For 9 films that contain oxygen we have calculated the minimum direct gap and ionisation energy with HSE06, using VASP 6.6.1, and the results are collected in the following table.

| crystal | crystal structure | film | minimum direct gap (eV) | ionisation energy (eV) |
|---|---|---|---|---|
| Li2O(010) | Pnma | 7.7 Å | 3.86 | 4.836 |
| ZrO2(110) | P2_1/c | 10.9 Å | 5.32 | 6.858 |
| SrSnO3(001) | Pnma | 8.6 Å | 2.84 | 6.936 |
| Li3AlGa2O6(010) | Cm | 4.6 Å | 4.02 | 7.219 |
| TeO2(100) | P2_12_12_1 | 10.7 Å | 4.06 | 7.433 |
| Ga2O3(100) | Pbcn | 14.7 Å | 4.14 | 7.557 |
| BeO(101) | P4_2/mnm | 7.0 Å | 7.09 | 8.361 |
| HfO2(100) | P2_1/c | 5.0 Å | 5.24 | 8.408 |
| MgNiO3(0001) | R-3 | 9.0 Å | 3.23 | 9.064 |

The minimum direct gap does not appear to follow the ionisation energy in any clear way across this table. With 6.858 eV and 6.936 eV, ZrO2(110) and SrSnO3(001) hardly differ in ionisation energy, and yet the minimum direct gap of ZrO2(110), 5.32 eV, is clearly distinct from that of SrSnO3(001), 2.84 eV. The minimum direct gap ranges from 2.84 eV for SrSnO3(001) up to 7.09 eV for BeO(101).